Below you'll find 10 films with (110) faces with their surface energy, ionisation energy, band gap and electron affinity. These are calculated values. The method was r2SCAN, run in VASP.

```
crystal        crystal structure    film  surface energy (J/m²)  ionisation energy (eV)  band gap (eV)  electron affinity (eV)
Na3BrCl2(110)             I4/mmm   8.6 Å                    0.2                   6.844          5.561                     1.3
LuPO4(110)              I4_1/amd   4.8 Å                    1.1                   7.808          4.930                     2.9
ZrTiO4(110)                 C2/m   7.4 Å                    0.8                   7.393          3.721                     3.7
BN(110)              zinc blende  11.5 Å                    3.0                   6.893          3.073                     3.8
Rb2Se(110)          antifluorite  17.2 Å                    0.2                   3.476          1.988                     1.5
Cs2PtBr6(110)              Fm-3m   7.8 Å                    0.1                   6.669          1.889                     4.8
PbS(110)               rock salt   8.3 Å                    0.3                   4.750          1.625                     3.1
Mg2C(110)           antifluorite  11.5 Å                    1.5                   4.087          0.804                     3.3
BeSiAs2(110)               I-42d   7.5 Å                    1.0                   5.484          0.742                     4.7
LaBiTe2O(110)             P4/nmm   8.5 Å                    0.4                   4.542          0.576                     4.0
```

Crystals with a higher ionisation energy mostly have a larger band gap as well. It is a tendency, not a strict rule. Compare BeSiAs2(110) with Rb2Se(110). BeSiAs2(110) has the higher ionisation energy of the two, 5.484 eV against 3.476 eV. Its band gap is still smaller, 0.742 eV against 1.988 eV. Na3BrCl2(110) has an ionisation energy of 6.844 eV and BN(110) one of 6.893 eV, nearly the same. The band gap is 5.561 eV for Na3BrCl2(110) but 3.073 eV for BN(110).